Calculated mean nearest-neighbour distance and band gap for films with (11-20) faces that contain arsenic

GPAW 26.7.0 calculations with PBE gave the mean nearest-neighbour distance and band gap of the 10 films with (11-20) faces that contain arsenic set out in the table.

```
crystal	crystal structure	film	mean nearest-neighbour distance (Å)	band gap (eV)
Sb2As3(11-20)	–	10 Å, Sb at the surface	2.59	0.000
AlGaInAs3(11-20)	P3m1	6.3 Å	2.51	0.463
CaV2As2(11-20)	P-3m1	5.9 Å	2.49	0.000
GaAs(11-20)	wurtzite	8.1 Å	2.47	1.394
Al2InAs3(11-20)	P3m1	4.2 Å	2.46	1.830
Ga3As2P(11-20)	P3m1	7.9 Å	2.43	1.167
CoNiSi2As2(11-20)	R3m	8.2 Å	2.34	0.000
AlInBAs3(11-20)	P3m1	5.9 Å	2.28	0.263
Al2BAs3(11-20)	P3m1	7.7 Å	2.26	0.851
AlBAs2(11-20)	–	9 Å, As at the surface	2.17	0.432
```

Sorting by band gap does not bring the mean nearest-neighbour distance into any recognisable order here.